# Band gaps of crystals of space group R3m that contain selenium

We ran revPBE+D3(BJ) calculations in Quantum ESPRESSO for 11 crystals of space group R3m that contain selenium and report their band gaps in the following table. All structures were first relaxed with PBE+D3(BJ) and then used as they were. The column with the mean atomic mass needs no calculation, since the formula fixes it.

```
crystal     mean atomic mass (u)  band gap (eV)
GaSe                       74.35          0.877
GaInSe2                    85.62          0.438
InGeSbSe4                  89.30          0.000
InSbSe3                    94.70          0.376
GaSbTeSe2                  95.41          0.000
InSe                       96.90          0.400
GeBiSbSe4                 102.75          0.000
BiSb3Se6                  104.81          0.000
InBi3Se3S3                107.49          0.508
BiSbSe3                   113.53          0.000
HgPbSe2                   141.43          0.642
```

Splitting the table helps here: 6 crystals contain antimony, with a mean band gap of 0.063 eV, while the other crystals average 0.573 eV. We see no clear connection between the band gap and the mean atomic mass among these crystals.